# Computed band gaps: crystals of three elements

Using VASP with r2SCAN+rVV10, we computed band gaps for 9 crystals of three elements. The values follow. Structures were relaxed beforehand with rev-vdW-DF2. The mean atomic mass is taken from the formula rather than computed.

```
crystal   structure  mean atomic mass (u)  band gap (eV)
WMo3Te8       P-6m2                   124            0.8
Sc2SnTe4      I-4m2                   103            0.4
SnPb3O4          Pm                   101            1.9
Mo2TeSe3       P3m1                    93            0.8
Zr2VSe6       P-3m1                    79            0.0
CdSnO2           Pm                    66            0.7
LiSn2B4        Amm2                    41            0.0
Cu3GeO4        C2/m                    41            0.0
MgZnO2         P4mm                    30            0.2
```

Although Sc2SnTe4 and SnPb3O4 nearly match in mean atomic mass (103 u against 101 u), their band gaps are clearly apart, 0.4 eV against 1.9 eV. Crystals whose mean atomic mass is higher tend to have a larger band gap as well. Compared with Mo2TeSe3, Sc2SnTe4 has a higher mean atomic mass (103 u, 93 u) and still a smaller band gap (0.4 eV, 0.8 eV). Compared with MgZnO2, Zr2VSe6 too has a higher mean atomic mass (79 u to 30 u) and yet a smaller band gap (0.0 eV to 0.2 eV).